We calculate the formation energy and mean nearest-neighbour distance of 9 crystals that contain hafnium with PET-OMat-S, using UPET, and collect the results below. The formula alone sets the mean atomic mass, so this column is not a calculated result.

| crystal | structure | mean atomic mass (u) | formation energy (eV/atom) | mean nearest-neighbour distance (Å) |
|---|---|---|---|---|
| HfPbH6 | R-3m | 49.0 | 0.12 | 2.0138 |
| HfTa2W3C6 | Pm | 97.0 | −0.28 | 2.1915 |
| Hf2VC3 | Immm | 74.0 | −0.73 | 2.2169 |
| ZrHfCr4N6 | P3m1 | 46.8 | −0.87 | 2.1192 |
| ZrHf3CN | Amm2 | 108.8 | −0.98 | 2.2599 |
| HfRuP | P-62m | 103.5 | −1.07 | 2.5362 |
| ZrHf2W3N6 | P-6 | 90.3 | −1.08 | 2.0776 |
| HfTiV2N4 | Pmm2 | 48.0 | −1.39 | 2.0885 |
| HfTi2CN2 | I4/mmm | 52.4 | −1.47 | 2.1229 |

At 2.5362 Å, the mean nearest-neighbour distance of HfRuP is the largest in the set. HfPbH6 has the smallest, 2.0138 Å. A larger mean nearest-neighbour distance usually goes with a higher mean atomic mass in this set. The trend fails for ZrHfCr4N6 against HfPbH6: ZrHfCr4N6 leads in mean nearest-neighbour distance (2.1192 Å against 2.0138 Å), but its mean atomic mass is lower (46.8 u against 49.0 u). ZrHf2W3N6 and HfTiV2N4 have nearly the same mean nearest-neighbour distance, 2.0776 Å and 2.0885 Å, but clearly different mean atomic masses, 90.3 u and 48.0 u.